Longitudinal speed of sound, elastic constant C33 and density across crystals that contain zirconium

The table lists 9 crystals that contain zirconium with their longitudinal speed of sound, elastic constant C33 and density. I calculated all values with MACE-MPA-0 in MACE.

```
crystal      structure  longitudinal speed of sound (km/s)  C33 (GPa)  density (g/cm³)
ZrTi4N5           I4/m                                 8.6      501.2            5.751
ZrTiVN3           P3m1                                 8.0      382.4            6.344
ZrSiO4           I-4m2                                 7.9      315.4            4.295
Zr3NbO8         I4/mmm                                 7.6      520.8            6.114
ZrHfV2N4        P4/mmm                                 6.7      405.9            8.356
La4ZrSi2O12        R-3                                 6.2      233.5            6.512
ZrHfCO             R3m                                 6.0      386.9            9.917
Zr6ZnSb2         P-62m                                 4.8      128.6            7.260
ZrWN              P3m1                                 4.7      325.8           11.566
```

Of all entries, ZrWN shows the highest density, 11.566 g/cm³. At the other end is ZrSiO4, with 4.295 g/cm³. On the whole, a higher longitudinal speed of sound mostly comes with a lower density here. I note an exception in ZrTi4N5 and ZrSiO4. The longitudinal speed of sound is 8.6 km/s for ZrTi4N5 and 7.9 km/s for ZrSiO4, and the density is 5.751 g/cm³ and 4.295 g/cm³, so the density of ZrTi4N5 is higher.